# Results for point defects in crystals that contain indium: calculated distance to the site's neighbours and change in volume per atom

The 15 point defects in crystals that contain indium considered here were each calculated with optB88-vdW, using CP2K 2026.2, and their distance to the site's neighbours and change in volume per atom are collected in the table.

| crystal | crystal structure | defect | mean distance to neighbours (Å) | change in volume (%) |
|---|---|---|---|---|
| LiInO | P4/mmm | 12.5% Mg, −1.5% biaxial strain in the (001) plane | 2.041 | 2.565 |
| InCuSe2 | I-42d | 12.5% Si | 2.464 | -1.204 |
| InSe | R3m | Cd-doped, cell of 28 atoms | 2.733 | -0.565 |
| GaIn5As4P2 | Cm | Zn-doped, cell of 24 atoms | 2.468 | -2.209 |
| ZrInFeCo | F-43m | 25% Ta | 2.633 | -1.531 |
| InAu2Bi | P-6m2 | 12.5% Ag | 2.954 | -0.787 |
| CaIn2Si2 | P4mm | 25% La | 3.309 | 1.031 |
| Nb6AlIn | Pm-3 | 4.17% Ta | 3.059 | -0.109 |
| In3CuP2Te2 | P-4m2 | Ge-doped, cell of 32 atoms | 2.628 | 0.762 |
| Ga3In3Sb5P | Pm | 10% Si | 2.594 | -2.311 |
| YSc2In2N5 | R3m | 16.7% Zr | 2.274 | 0.433 |
| In3Pd2 | P-3m1 | 11.1% Pb | 2.929 | 3.233 |
| YSc2InN4 | Pmmm | Ge-doped, cell of 32 atoms | 2.237 | -1.304 |
| In2SbAs | I-42d | P-doped, cell of 32 atoms | 2.631 | -0.737 |
| In4PbTe3 | I4/mcm | 8.33% Br | 3.596 | -0.184 |

No consistent tendency in the distance to the site's neighbours can be read from the change in volume per atom for this set of crystals. The change in volume per atom ranges from -2.311 % for Ga3In3Sb5P with 10% Si to 3.233 % for In3Pd2 with 11.1% Pb.